Unnamed-code calculations with LDA gave the density of states near the Fermi level and density of the 12 crystals that contain tellurium set out in the table.

```
crystal       structure  DOS within 0.2 eV of the Fermi level (states/eV per atom)  density (g/cm³)
Si2Te              Cmcm                                                      0.207              4.2
Sc2Te2Se          I-4m2                                                      0.247              5.1
Ge2Te              Cmcm                                                      0.150              5.7
Sn2Te              Cmcm                                                      0.148              5.9
Ba2Ge2Te3Se3         Cm                                                      0.356              6.0
Ge2Sn2Te3Se3         Cm                                                      0.397              6.6
In4Te3             R-3m                                                      0.473              7.0
CdSnTe2            R-3m                                                      0.284              7.2
NbSbTe4           P-6m2                                                      0.876              7.4
Ge2Pb2Te3Se3         Cm                                                      0.500              7.4
GaAgTeO             R3m                                                      0.296              7.5
CdTe          rock salt                                                      0.442              7.6
```

By and large, the density rises with the density of states near the Fermi level. Crystals whose density of states near the Fermi level is higher tend to have a density that is higher. It does not hold for In4Te3 against GaAgTeO: density of states near the Fermi level 0.473 states/eV per atom against 0.296 states/eV per atom, but density 7.0 g/cm³ against 7.5 g/cm³, so the density of In4Te3 is lower. Another pair that goes against the trend is NbSbTe4 and CdTe. The density of states near the Fermi level of NbSbTe4 is higher (0.876 states/eV per atom vs 0.442 states/eV per atom), but its density of 7.4 g/cm³ is lower than the 7.6 g/cm³ of CdTe. With just one element replaced by the next in its group, the density goes up step by step: Si2Te 4.2 g/cm³, Ge2Te 5.7 g/cm³, Sn2Te 5.9 g/cm³. The highest density in the table belongs to CdTe (7.6 g/cm³), and the lowest to Si2Te (4.2 g/cm³). It should be kept in mind that calculations of this sort leave open whether all these crystals can be made, and that some are only hypothetical.